Calculated maximum zone-centre phonon frequency without LO shift, minimum optical phonon frequency and lattice parameter a of crystals of the CdI2 type

Each row of the table is one of 7 crystals of the CdI2 type, with its maximum zone-centre phonon frequency without LO shift, minimum optical phonon frequency and lattice parameter a as obtained from PET-MAD-S 1.6+D3(BJ) calculations in UPET 0.3.1.

| crystal | max. phonon at Γ, no LO shift (cm⁻¹) | min. optical phonon at Γ (cm⁻¹) | a (Å) |
|---|---|---|---|
| PtO2 | 565.5 | 497 | 3.1178 |
| PdO2 | 557.6 | 502 | 3.0568 |
| SnS2 | 353.7 | 203 | 3.6616 |
| ZrS2 | 324.5 | 174 | 3.6873 |
| HfS2 | 323.6 | 171 | 3.6370 |
| MgBr2 | 320.2 | 98 | 3.8241 |
| SnSe2 | 252.8 | 116 | 3.8282 |

As a general tendency, the lattice parameter a and the maximum zone-centre phonon frequency without LO shift move in opposite directions: crystals whose lattice parameter a is larger usually have a lower maximum zone-centre phonon frequency without LO shift. PdO2 and PtO2 are one counterexample. The lattice parameter a of PtO2 (3.1178 Å) is larger than that of PdO2 (3.0568 Å), but the maximum zone-centre phonon frequency without LO shift of PtO2 (565.5 cm⁻¹) is higher than that of PdO2 (557.6 cm⁻¹). Looking at the lattice parameter a column, SnSe2 comes out on top with 3.8282 Å and PdO2 at the bottom with 3.0568 Å.